Table of volume per atom and band gap for crystals that contain tungsten

The data set covers 12 crystals that contain tungsten. Their volume per atom and band gap are computed values, from LDA+U calculations run in VASP. Mean atomic mass depends only on the formula, so it is listed as given rather than computed. These calculations do not show whether all of these crystals can be made, and some of them exist only on paper.

```
crystal	structure	mean atomic mass (u)	volume per atom (Å³)	band gap (eV)
WO2	P4_2/mnm	71.95	10.81	0.00
YbTiWO6	P4mm	55.64	12.33	0.00
YbWSnO6	P4mm	63.51	13.04	0.00
WTeO6	P4mm	50.93	13.44	0.72
WSiO5	I4mm	41.70	14.60	1.55
WMo2O9	Cmmm	43.31	14.69	0.31
W2MoO9	Cmmm	50.64	14.80	0.38
WO3	P6/mmm	57.96	14.90	0.47
TiWO5	I4mm	44.53	17.36	0.77
WSnO5	I4mm	54.65	18.44	2.12
HfWO5	I4mm	63.19	18.89	1.36
Cu2WSe2S2	Fmm2	76.14	20.98	1.15
```

There is a broad tendency for a larger band gap to go with a larger volume per atom. One counter-example is WSiO5, whose band gap of 1.55 eV is larger than the 0.47 eV of WO3. Even so, its volume per atom is smaller, at 14.60 Å³ compared with 14.90 Å³. The values of volume per atom span from 10.81 Å³ (WO2) up to 20.98 Å³ (Cu2WSe2S2).